This table collects calculated band gaps for 8 crystals that contain tellurium, obtained with LDA as implemented in Quantum ESPRESSO 7.5. Before these calculations, all structures had been relaxed with r2SCAN+D3(BJ). Unlike the other columns, the mean atomic mass follows from the formula alone and was not calculated.

| crystal | band gap (eV) | mean atomic mass (u) |
|---|---|---|
| TeI2 (rutile) | 0.65 | 127.13 |
| MoTeSe (P6_3mc) | 0.61 | 100.84 |
| Mo4TeSe3S4 (Pm) | 0.59 | 73.05 |
| Ga8Te3Se5 (P3m1) | 0.29 | 83.46 |
| Nb2TeSe2S (P3m1) | 0.00 | 83.90 |
| Ti2PTe2 (R-3m) | 0.00 | 76.38 |
| In2Te3 (R-3m) | 0.00 | 122.49 |
| Mo4Te5Se3 (Pm) | 0.00 | 104.89 |

Sorting the entries by mean atomic mass gives no recognizable pattern in the band gap.